Here we present electron affinity, band gap, surface energy and ionisation energy for 8 films with (100) faces, all calculated with PBE in GPAW.

```
crystal           crystal structure    film  electron affinity (eV)  band gap (eV)  surface energy (J/m²)  ionisation energy (eV)
SiO2(100)                      P2_1  13.1 Å                     5.0          1.586                   1.72                   6.540
ZrHfO4(100)                    Cmmm  13.8 Å                     3.6          3.730                   0.88                   7.350
Al4GaAs2P3(100)                Imm2   7.9 Å                     4.0          1.370                   0.81                   5.416
YClO(100)                    P4/nmm   7.8 Å                     1.8          4.434                   0.63                   6.197
AlIn2Sb3(100)                 I-4m2   9.2 Å                     3.8          0.796                   0.40                   4.641
In2Se3(100)                    Imm2   6.2 Å                     4.3          1.402                   0.32                   5.743
Sc2GeTe2Se2(100)               Imm2   8.5 Å                     4.1          0.557                   0.21                   4.638
MgHg2Te2Se(100)               I-4m2   9.2 Å                     4.4          0.915                   0.17                   5.340
```

In this set, the ionisation energy spans 4.638 eV (Sc2GeTe2Se2(100)) to 7.350 eV (ZrHfO4(100)). Crystals with a larger band gap tend to have a higher ionisation energy as well.

For YClO(100) and SiO2(100) the pattern is reversed: YClO(100) leads in band gap (4.434 eV against 1.586 eV), yet its ionisation energy is lower (6.197 eV against 6.540 eV). For the 3 crystals that contain oxygen, the ionisation energy averages 6.696 eV. The other crystals average 5.156 eV.